### Formation energy, elastic constant C33, elastic constant C44 and volume per atom for crystals that contain caesium

The table lists 10 crystals that contain caesium with their formation energy, elastic constant C33, elastic constant C44 and volume per atom. All values were calculated with PET-OMat-S in UPET.

| crystal | structure | formation energy (eV/atom) | C33 (GPa) | C44 (GPa) | volume per atom (Å³) |
|---|---|---|---|---|---|
| CsFeMoP2 | I-4m2 | -0.40 | 53.90 | 20 | 23.053 |
| Cs2TlAuI6 | P4/mmm | -0.89 | 23.67 | 2 | 45.711 |
| Cs4AuRhC4 | P-3m1 | 0.11 | 210.08 | 3 | 30.305 |
| CsBe4P3 | P4/mmm | -0.39 | 78.99 | 30 | 17.194 |
| CsLaCl4 | R-3m | -2.47 | 28.41 | 12 | 34.716 |
| Cs2GePbI6 | P4/mmm | -1.03 | 37.09 | 5 | 48.093 |
| Cs2CdSnI6 | P4/m | -1.08 | 24.88 | 6 | 46.249 |
| CsV2P2 | I4/mmm | -0.53 | 64.63 | 20 | 23.747 |
| Cs4CuRhC4 | P-3m1 | 0.15 | 198.57 | 4 | 29.286 |
| CsRbICl | P4mm | -1.84 | 9.77 | 3 | 50.675 |

A higher elastic constant C33 tends to go with a higher formation energy. The rule does not hold for every pair. CsLaCl4 and Cs2TlAuI6 form an exception. The elastic constant C33 of CsLaCl4 is 28.41 GPa, against 23.67 GPa for Cs2TlAuI6. The formation energy of CsLaCl4 is -2.47 eV/atom, which is lower than the -0.89 eV/atom of Cs2TlAuI6. The elastic constant C33 ranges from 9.77 GPa for CsRbICl to 210.08 GPa for Cs4AuRhC4. For the 4 crystals that contain iodine, the elastic constant C33 averages 23.85 GPa. For all others it averages 105.76 GPa.